## Calculated maximum atomic spin moment, volume per atom, lattice parameter c and formation energy across crystals of space group P-3c1

The table below lists maximum atomic spin moment, volume per atom, lattice parameter c and formation energy for 15 crystals of space group P-3c1, all calculated with PBE+U in VASP 6.6.1.

| crystal | max. spin moment of an atom (μB) | volume per atom (Å³) | c (Å) | formation energy (eV/atom) |
|---|---|---|---|---|
| Mg2Ta2Mn2O9 | 4.61 | 11.6 | 14.48 | −2.978 |
| Ta2Mn4O9 | 4.61 | 12.1 | 14.52 | −2.684 |
| Nb2Mn2Fe2O9 | 4.60 | 11.9 | 14.55 | −2.275 |
| Nb2Mn4O9 | 4.59 | 12.2 | 14.52 | −2.541 |
| Mn4Re2O9 | 4.56 | 11.7 | 13.88 | −1.928 |
| V2Mn4O9 | 4.56 | 11.2 | 14.04 | −2.200 |
| BaFe2Ge2O8 | 4.24 | 17.2 | 16.54 | −2.188 |
| Nb2Fe2Ni2O9 | 3.73 | 11.4 | 14.32 | −2.156 |
| Ti2Zn2Cr2O9 | 2.91 | 10.5 | 13.80 | −2.611 |
| Co4Sb2O9 | 2.71 | 11.2 | 14.08 | −1.596 |
| Ta2V2Zn2O9 | 2.63 | 11.7 | 14.49 | −2.613 |
| Ta2V2Ni2O9 | 2.62 | 11.4 | 14.51 | −2.485 |
| Ta2Cd2Ni2O9 | 1.80 | 12.3 | 14.92 | −2.268 |
| Mg2Ta2Ni2O9 | 1.79 | 11.0 | 14.10 | −2.747 |
| V2Zn4O9 | 0.00 | 10.6 | 13.86 | −1.989 |

Of all entries, BaFe2Ge2O8 has the largest lattice parameter c, at 16.54 Å, and Ti2Zn2Cr2O9 the smallest, at 13.80 Å. The lattice parameter c and the volume per atom move in the same direction for most of these crystals, with a larger lattice parameter c generally meaning a larger volume per atom. The tendency does not hold for Nb2Fe2Ni2O9 and Mn4Re2O9. The lattice parameter c is 14.32 Å for Nb2Fe2Ni2O9 and 13.88 Å for Mn4Re2O9, while the volume per atom is 11.4 Å³ and 11.7 Å³ respectively, so the volume per atom of Nb2Fe2Ni2O9 is smaller. Among the crystals that contain iron, 3 in number, the mean lattice parameter c is 15.14 Å. For the other crystals it is 14.27 Å.